Calculations with AM05 in VASP 6.6.1 gave the bulk modulus, density of states near the Fermi level and product of resistivity and mean free path of 9 crystals of the CsCl type, which are collected in the table below.

| crystal | bulk modulus (GPa) | DOS within 0.2 eV of the Fermi level (states/eV per atom) | resistivity × mean free path (×10⁻¹⁶ Ω m²) |
|---|---|---|---|
| ScRu | 155.1 | 0.9 | 6.2 |
| AlNi | 172.9 | 0.4 | 7.2 |
| ZrRu | 198.6 | 0.3 | 15.7 |
| ZrOs | 228.3 | 0.2 | 16.8 |
| TiRu | 233.9 | 0.3 | 14.4 |
| NbMo | 234.0 | 0.6 | 6.2 |
| HfOs | 245.2 | 0.2 | 22.2 |
| TiOs | 273.3 | 0.2 | 18.2 |
| OsSi | 325.9 | 0.1 | 16.1 |

Of the crystals in the table, OsSi had the highest bulk modulus, at 325.9 GPa, and ScRu the lowest, at 155.1 GPa. Crystals with a higher density of states near the Fermi level tended to have a lower bulk modulus. Compared with ZrRu, NbMo had a higher density of states near the Fermi level, 0.6 states/eV per atom against 0.3 states/eV per atom, and yet a higher bulk modulus, 234.0 GPa against 198.6 GPa, contrary to the tendency.